# Results for crystals of space group F222: volume per atom, lattice parameter b and density

Below are volume per atom, lattice parameter b and density for 9 crystals of space group F222, as obtained from calculations with PET-OMAD-S in UPET 0.3.1. Mean atomic masses are derived from the formulas, not from the calculations.

```
crystal,volume per atom (Å³),mean atomic mass (u),b (Å),density (g/cm³)
TiVGe4,14.9,64.89,8.41,7.25
TiNbGe4,15.7,71.88,8.57,7.61
TiTaGe4,15.6,86.56,8.56,9.19
GeSn5,25.4,111.03,8.05,7.26
CdHgP4,21.8,72.82,10.84,5.54
ScTaGa2As2,16.6,85.87,8.73,8.59
CdHgAs4,25.1,102.11,11.28,6.76
TaNbSi4,14.4,64.37,8.32,7.44
ScTaIn2As2,18.9,100.90,9.08,8.89
```

Where the mean atomic mass is higher, the volume per atom is usually larger too. The tendency does not hold for TiTaGe4 compared with CdHgP4. With mean atomic mass values of 86.56 u and 72.82 u, their volumes per atom are 15.6 Å³ and 21.8 Å³, so the volume per atom of TiTaGe4 is smaller. The volume per atom ranges from 14.4 Å³ for TaNbSi4 to 25.4 Å³ for GeSn5. Of the crystals listed, 3 contain titanium. Their mean volume per atom is 15.4 Å³, against 20.4 Å³ for the others.